## Calculated density and mean nearest-neighbour distance of crystals of space group C2/c

Calculations with the chgnet package at the CHGNet 0.3.0 level have now been completed for 11 crystals of space group C2/c, and the table gives their density and mean nearest-neighbour distance. Only the mean atomic mass does not come from the calculations, since it follows directly from the formula.

| crystal | mean atomic mass (u) | density (g/cm³) | mean nearest-neighbour distance (Å) |
|---|---|---|---|
| V2O5 | 25.98 | 4.02 | 1.734 |
| SrAl4O7 | 25.63 | 3.15 | 1.826 |
| NaVO3 | 24.39 | 2.68 | 1.848 |
| Nb2O5 | 37.97 | 4.91 | 1.880 |
| La2SO6 | 45.10 | 5.38 | 1.885 |
| Li2MnF5 | 20.48 | 3.04 | 1.922 |
| InCuW2O8 | 56.17 | 7.56 | 1.927 |
| Co4B3 | 38.31 | 7.63 | 1.984 |
| Li2TiO3 | 18.29 | 3.39 | 2.001 |
| Ag2PbO2 | 90.99 | 8.16 | 2.157 |
| ZrTaNbN3 | 67.85 | 9.95 | 2.198 |

Looking across the table, density and mean nearest-neighbour distance tend to rise together, although the trend is not strict. For V2O5 and Li2MnF5, things go the other way: V2O5 leads in density with 4.02 g/cm³ against 3.04 g/cm³, but its mean nearest-neighbour distance is smaller, at 1.734 Å compared with 1.922 Å. Another exception concerns La2SO6 and Li2TiO3. With 5.38 g/cm³ against 3.39 g/cm³, La2SO6 has the higher density of the two, but its mean nearest-neighbour distance (1.885 Å) is smaller than that of Li2TiO3 (2.001 Å). The largest mean nearest-neighbour distance in the table belongs to ZrTaNbN3, at 2.198 Å, and the smallest to V2O5, at 1.734 Å.